Mean nearest-neighbour distance and formation energy of crystals of two elements

Below are 10 crystals of two elements with their mean nearest-neighbour distance and formation energy, all computed at the MACE-MPA-0 level using MACE.

| crystal | structure | mean nearest-neighbour distance (Å) | formation energy (eV/atom) |
|---|---|---|---|
| NbAg7 | Im-3m | 2.887 | 0.288 |
| GaBi | CsCl type | 3.214 | 0.088 |
| InNi2 | P6_3/mmc | 2.537 | -0.026 |
| AgPt | NiAs type | 2.801 | -0.042 |
| YMg2 | cubic Laves | 3.209 | -0.091 |
| ZrCu | P4/nmm | 2.717 | -0.140 |
| W3P | I-42m | 2.472 | -0.144 |
| ErZn5 | P6/mmm | 2.655 | -0.270 |
| TaSi2 | P6_422 | 2.586 | -0.486 |
| CrN | P6_3mc | 2.012 | -0.499 |

In this set, the mean nearest-neighbour distance is largest for GaBi (3.214 Å) and smallest for CrN (2.012 Å). Looking across the table, mean nearest-neighbour distance and formation energy mostly move together, a larger mean nearest-neighbour distance usually meaning a higher formation energy. Compare ZrCu and InNi2: ZrCu has the larger mean nearest-neighbour distance, 2.717 Å against 2.537 Å, yet its formation energy of -0.140 eV/atom is lower than the -0.026 eV/atom found for InNi2.